### Calculated maximum shift of a host atom and defect formation energy of carbon interstitials in crystals that contain molybdenum

The table below gives the maximum shift of a host atom and defect formation energy of 16 carbon interstitials in crystals that contain molybdenum, as calculated with PET-OMat-S in UPET.

| crystal | crystal structure | defect | max. shift of a host atom (Å) | defect formation energy (eV) |
|---|---|---|---|---|
| WMoN2 | P3m1 | C interstitial, cell of 37 atoms | 1.090 | 1.20 |
| MoN | P6_3/mmc | C interstitial, cell of 33 atoms | 0.854 | 3.04 |
| TaMo3N4 | P-3m1 | C interstitial, cell of 33 atoms | 0.799 | 3.72 |
| TaWMoN3 | R3 | C interstitial, cell of 25 atoms | 0.649 | 3.82 |
| TaMoN2 | P-3m1 | C interstitial, cell of 33 atoms | 0.620 | 3.93 |
| CrAlMo | I4mm | C interstitial, cell of 28 atoms | 0.581 | 0.25 |
| W2MoN3 | P-6m2 | C interstitial, cell of 25 atoms | 0.546 | 3.00 |
| TiNbMo2 | C2/m | C interstitial, cell of 33 atoms | 0.395 | −0.29 |
| VWMoSi6 | Fmm2 | C interstitial, cell of 28 atoms | 0.309 | 3.19 |
| Zr3Mo3Bi2 | R32 | C interstitial, cell of 33 atoms | 0.274 | 0.32 |
| NbAlMoC | P-6m2 | C interstitial, cell of 33 atoms | 0.197 | 1.04 |
| MoSiC2 | P6_3mc | C interstitial, cell of 33 atoms | 0.183 | 1.95 |
| WMoSiC | P3m1 | C interstitial, cell of 37 atoms | 0.175 | 1.90 |
| Ti3Al8Mo | Imm2 | C interstitial, cell of 25 atoms | 0.151 | 0.12 |
| MoC | WC type | C interstitial, cell of 37 atoms | 0.068 | 4.38 |
| NbMoC2 | P-3m1 | C interstitial, cell of 37 atoms | 0.061 | 2.61 |

Within this set of crystals, the defect formation energy shows no evident dependence on the maximum shift of a host atom. Taking separately the 6 crystals that contain nitrogen, one obtains a mean maximum shift of a host atom of 0.760 Å. The remaining crystals give 0.239 Å. The values of maximum shift of a host atom lie between 0.061 Å, found for the C interstitial in NbMoC2, and 1.090 Å, found for the C interstitial in WMoN2. The energies given here are for neutral defects and assume exchange of atoms with the pure elements.